Ran 6 films with (10-10) faces in GPAW with PBEsol. The table lists the resulting density of states near the Fermi level, maximum atomic spin moment, surface energy and work function.

| crystal | crystal structure | film | DOS within 0.2 eV of the Fermi level (states/eV per atom) | max. spin moment of an atom (μB) | surface energy (J/m²) | work function (eV) |
|---|---|---|---|---|---|---|
| CoRh(10-10) | NiAs type | 9.1 Å | 1.4 | 1.8 | 2.296 | 5.0 |
| MnFe2(10-10) | P-3m1 | 13.6 Å | 1.2 | 3.0 | 3.165 | 4.2 |
| VPtSi(10-10) | P6_3/mmc | 14.6 Å | 0.9 | 0.0 | 1.878 | 5.1 |
| Co2Cu(10-10) | P-3m1 | 10.7 Å | 0.9 | 1.8 | 2.626 | 4.6 |
| K2RhF6(10-10) | P-3m1 | 14.8 Å | 0.8 | 0.7 | 0.199 | 5.2 |
| Be2Fe(10-10) | P6_3/mmc | 7.2 Å | 0.5 | 2.2 | 3.509 | 4.1 |

Checked the order. Sorting by work function reverses the order by surface energy for all crystals.